Degree of spin polarisation near the Fermi level, density of states near the Fermi level and formation energy for a set of crystals that contain nickel

The table lists the degree of spin polarisation near the Fermi level, density of states near the Fermi level and formation energy of 8 crystals that contain nickel, calculated with r2SCAN in VASP.

| crystal | degree of spin polarisation (%) | DOS within 0.2 eV of the Fermi level (states/eV per atom) | formation energy (eV/atom) |
|---|---|---|---|
| InNi3Cu3Sn (Pmm2) | 35 | 0.6 | 0.31 |
| NiPd (WC type) | 81 | 1.4 | 0.10 |
| Co3Ni3Ir (R3m) | 67 | 1.1 | 0.06 |
| FeNi3 (I4/mmm) | 55 | 0.6 | -0.12 |
| MnNi3 (I4/mmm) | 60 | 0.6 | -0.18 |
| Fe2NiPt (Pmmm) | 57 | 0.6 | -0.22 |
| Sr3Ni2O5 (Immm) | 39 | 0.2 | -2.27 |
| ScNiO3 (R-3c) | 100 | 0.1 | -2.36 |

The highest formation energy in the table belongs to InNi3Cu3Sn, 0.31 eV/atom, the lowest to ScNiO3, -2.36 eV/atom. The density of states near the Fermi level mostly rises with the formation energy: a higher formation energy tends to mean a higher density of states near the Fermi level. InNi3Cu3Sn and Co3Ni3Ir run against this: InNi3Cu3Sn has the higher formation energy (0.31 eV/atom against 0.06 eV/atom), yet its density of states near the Fermi level is lower (0.6 states/eV per atom against 1.1 states/eV per atom).